For 10 crystals that contain ruthenium, the table shows the Poisson's ratio, elastic constant C11 and maximum zone-centre phonon frequency without LO shift. These were obtained from PET-OMAD-S calculations in UPET 0.3.1. The mean atomic mass in the table was not calculated. It is taken from the formula.

| crystal | mean atomic mass (u) | Poisson's ratio | C11 (GPa) | max. phonon at Γ, no LO shift (cm⁻¹) |
|---|---|---|---|---|
| NbRuCN (P-6m2) | 55.00 | 0.41 | 363.3 | 593.87 |
| NbRuSb (half-Heusler) | 105.25 | 0.34 | 251.4 | 219.27 |
| MgZrGaRu (F-43m) | 71.58 | 0.37 | 146.0 | 277.59 |
| NbRuMo2 (F-43m) | 96.47 | 0.34 | 369.1 | 222.76 |
| Ti2NbRu3 (P4/mmm) | 81.97 | 0.32 | 343.1 | 337.96 |
| TaRu3 (Cu3Au type) | 121.04 | 0.31 | 399.2 | 215.41 |
| Zr2RuN3 (P-3m1) | 54.26 | 0.25 | 480.6 | 577.76 |
| HfRuWC (P-6m2) | 118.85 | 0.32 | 408.7 | 649.37 |
| NbAl2Ru3 (P-3m1) | 75.01 | 0.28 | 369.8 | 319.83 |
| CuRuMo2 (P4mm) | 89.13 | 0.40 | 285.7 | 223.04 |

Most crystals with a higher elastic constant C11 have a lower Poisson's ratio. The rule is not strict. The tendency fails for NbRuCN and NbRuSb. Of the two, NbRuCN has the higher elastic constant C11, with 363.3 GPa against 251.4 GPa. But the Poisson's ratio of NbRuCN is higher: 0.41 against 0.34. The Poisson's ratio of NbRuCN is 0.41, the highest in the table. The Poisson's ratio of Zr2RuN3 is 0.25, the lowest. NbRuCN and NbAl2Ru3 have nearly the same elastic constant C11, 363.3 GPa and 369.8 GPa. Their Poisson's ratio differs clearly, 0.41 against 0.28.